**Results for crystals with the cubic perovskite structure: density of states near the Fermi level, density and lattice parameter a**

Using VASP with r2SCAN, I calculated the density of states near the Fermi level, density and lattice parameter a of 12 crystals with the cubic perovskite structure, as listed below. Unlike the other columns, the mean atomic mass came from the formula alone.

```json
[
  {"crystal": "CsInCl3", "mean atomic mass (u)": 71, "DOS within 0.2 eV of the Fermi level (states/eV per atom)": 0.2, "density (g/cm³)": 3.72, "a (Å)": 5.41},
  {"crystal": "SrGeS3", "mean atomic mass (u)": 51, "DOS within 0.2 eV of the Fermi level (states/eV per atom)": 0.5, "density (g/cm³)": 3.89, "a (Å)": 4.78},
  {"crystal": "MgCrO3", "mean atomic mass (u)": 25, "DOS within 0.2 eV of the Fermi level (states/eV per atom)": 0.7, "density (g/cm³)": 4.05, "a (Å)": 3.71},
  {"crystal": "TiVO3", "mean atomic mass (u)": 29, "DOS within 0.2 eV of the Fermi level (states/eV per atom)": 0.6, "density (g/cm³)": 4.40, "a (Å)": 3.81},
  {"crystal": "KHgI3", "mean atomic mass (u)": 124, "DOS within 0.2 eV of the Fermi level (states/eV per atom)": 0.2, "density (g/cm³)": 4.81, "a (Å)": 5.98},
  {"crystal": "GaFeO3", "mean atomic mass (u)": 35, "DOS within 0.2 eV of the Fermi level (states/eV per atom)": 0.3, "density (g/cm³)": 5.61, "a (Å)": 3.72},
  {"crystal": "SrRuO3", "mean atomic mass (u)": 47, "DOS within 0.2 eV of the Fermi level (states/eV per atom)": 0.2, "density (g/cm³)": 6.37, "a (Å)": 3.95},
  {"crystal": "LaAgO3", "mean atomic mass (u)": 59, "DOS within 0.2 eV of the Fermi level (states/eV per atom)": 0.2, "density (g/cm³)": 7.31, "a (Å)": 4.06},
  {"crystal": "LaCuO3", "mean atomic mass (u)": 50, "DOS within 0.2 eV of the Fermi level (states/eV per atom)": 0.2, "density (g/cm³)": 7.33, "a (Å)": 3.84},
  {"crystal": "LaCoO3", "mean atomic mass (u)": 49, "DOS within 0.2 eV of the Fermi level (states/eV per atom)": 0.8, "density (g/cm³)": 7.36, "a (Å)": 3.81},
  {"crystal": "LaNiO3", "mean atomic mass (u)": 49, "DOS within 0.2 eV of the Fermi level (states/eV per atom)": 0.2, "density (g/cm³)": 7.40, "a (Å)": 3.81},
  {"crystal": "LaAuO3", "mean atomic mass (u)": 77, "DOS within 0.2 eV of the Fermi level (states/eV per atom)": 0.1, "density (g/cm³)": 9.03, "a (Å)": 4.13}
]
```

There was a general tendency for a larger lattice parameter a to go with a higher mean atomic mass. One exception was SrRuO3: its lattice parameter a was larger than that of LaCoO3 (3.95 Å against 3.81 Å), yet its mean atomic mass was lower (47 u against 49 u). With only one element replaced by the next one down its group, the lattice parameter a went up each time (LaCuO3 3.84 Å, LaAgO3 4.06 Å, LaAuO3 4.13 Å). Taking only the 9 crystals that contain oxygen, I got a mean lattice parameter a of 3.87 Å. The others gave a mean of 5.39 Å.